**Calculated densities of states near the Fermi level of crystals of four elements**

The table lists the densities of states near the Fermi level of 13 crystals of four elements, calculated with LDA in Elk. The structures had been relaxed beforehand with PBE. The mean atomic mass was derived from the formula rather than computed.

```
crystal            mean atomic mass (u)  DOS within 0.2 eV of the Fermi level (states/eV per atom)
Zr2V2WMo (C2/m)                    94.0                                                       1.14
AlMo4P2C (P-3m1)                   60.6                                                       0.80
YHfCoNi (Pmc2_1)                   96.3                                                       0.78
TaAlCoNi (P4mm)                    81.4                                                       0.67
Nb2V2WMo (C2/m)                    94.6                                                       0.51
Ti4ZnGeC2 (P-6m2)                  44.2                                                       0.50
Ti4ZnSnC2 (P-6m2)                  49.9                                                       0.48
WMoSiN (Pmm2)                      80.5                                                       0.43
TiTa2NbC4 (P2/m)                   68.8                                                       0.33
TiTaSi3Ge (C2)                     64.3                                                       0.28
TaWSi2Ge2 (P4mm)                   94.4                                                       0.26
AlGaAsN (Pmm2)                     46.4                                                       0.17
YPbPSe (P4/mmm)                   101.5                                                       0.04
```

Of all entries, the density of states near the Fermi level was highest for Zr2V2WMo (1.14 states/eV per atom) and lowest for YPbPSe (0.04 states/eV per atom). The values showed no evident connection between mean atomic mass and density of states near the Fermi level. A close match in mean atomic mass between Zr2V2WMo and Nb2V2WMo, 94.0 u and 94.6 u, did not carry over to the density of states near the Fermi level, which was 1.14 states/eV per atom and 0.51 states/eV per atom. Taken as a group, the 4 crystals that contain molybdenum averaged 0.72 states/eV per atom in density of states near the Fermi level, the remaining ones 0.39 states/eV per atom.